## How films that contain indium compare in mean nearest-neighbour distance, band gap and surface energy

None of the numbers below were measured. The mean nearest-neighbour distance, band gap and surface energy of these 9 films that contain indium were calculated with PBEsol in VASP.

| crystal | crystal structure | film | mean nearest-neighbour distance (Å) | band gap (eV) | surface energy (J/m²) |
|---|---|---|---|---|---|
| Al2InAs3(100) | I-4m2 | 6.2 Å | 2.4934 | 0.166 | 0.761 |
| In3Ni2(0001) | P-3m1 | 5.3 Å | 2.6518 | 0.000 | 1.155 |
| InNi(110) | CsCl type | 6.6 Å | 2.6299 | 0.000 | 1.093 |
| In2BiSb(010) | P2_1/m | 9.7 Å | 3.0218 | 0.000 | 0.492 |
| AlGaInAs3(010) | Imm2 | 4.1 Å | 2.4381 | 1.335 | 0.556 |
| GaInAsP(11-20) | R3m | 6.1 Å | 2.4327 | 0.327 | 0.627 |
| In5P3N2(100) | Imm2 | 5.8 Å | 2.2774 | 0.635 | 0.803 |
| AlGaIn3P5(11-20) | R3m | 6.1 Å | 2.4138 | 0.543 | 0.777 |
| GaInO3(10-10) | P6_3/mmc | 5.8 Å | 1.9574 | 1.337 | 0.897 |

Split the table in two. The 4 crystals that contain gallium average 0.885 eV in band gap, the others 0.160 eV. Here band gap and mean nearest-neighbour distance pull in opposite directions. Where the band gap is larger, the mean nearest-neighbour distance is usually smaller. AlGaInAs3(010) and AlGaIn3P5(11-20) go against this trend. AlGaInAs3(010) has the larger band gap (1.335 eV against 0.543 eV), yet its mean nearest-neighbour distance is larger, at 2.4381 Å against 2.4138 Å.